Values of substitution energy, distance to the site's neighbours and change in volume per atom for 9 point defects in crystals that contain oxygen are given below. They were calculated with VASP 6.6.1 at the BEEF-vdW level.

```
crystal,crystal structure,defect,substitution energy (eV),mean distance to neighbours (Å),change in volume (%)
TiO2,I4_1/amd,"Bi-doped, cell of 30 atoms",7.39,2.1961,5.2
IrO2,P4_2/mnm,"Ca-doped, cell of 24 atoms",-3.62,2.1917,3.9
ZnO,wurtzite,"Te-doped, cell of 36 atoms",4.12,2.3684,3.5
MgAl2O4,Cmcm,"Se-doped, cell of 70 atoms",7.86,2.2872,3.4
SiO2,P3_221,"Cd-doped, cell of 54 atoms",10.54,2.1056,3.0
SrTiO3,I4/mcm,"Pb-doped, cell of 40 atoms",7.94,2.1386,3.0
SrRu2O6,P-31m,"P-doped, cell of 27 atoms",2.04,1.9440,1.8
GaInO3,P6_3/mmc,"Ni-doped, cell of 40 atoms",3.63,1.9535,-0.3
Y2Si2O7,C2/m,"Sc-doped, cell of 33 atoms",0.51,2.1540,-2.2
```

For Te-doped ZnO the distance to the site's neighbours is 2.3684 Å, the largest value here. For P-doped SrRu2O6 it is 1.9440 Å, the smallest value. A larger change in volume per atom tends to go with a larger distance to the site's neighbours. This is a tendency, not a strict rule. The tendency does not hold for Bi-doped TiO2 and Te-doped ZnO. Here Bi-doped TiO2 has the larger change in volume per atom, 5.2 % against 3.5 %, but a smaller distance to the site's neighbours, 2.1961 Å against 2.3684 Å. Another case is Ca-doped IrO2 compared with Se-doped MgAl2O4. Ca-doped IrO2 has the larger change in volume per atom of the two, 3.9 %, while Se-doped MgAl2O4 has 3.4 %. However, the distance to the site's neighbours of Ca-doped IrO2 is 2.1917 Å, which is smaller than the value for Se-doped MgAl2O4, 2.2872 Å.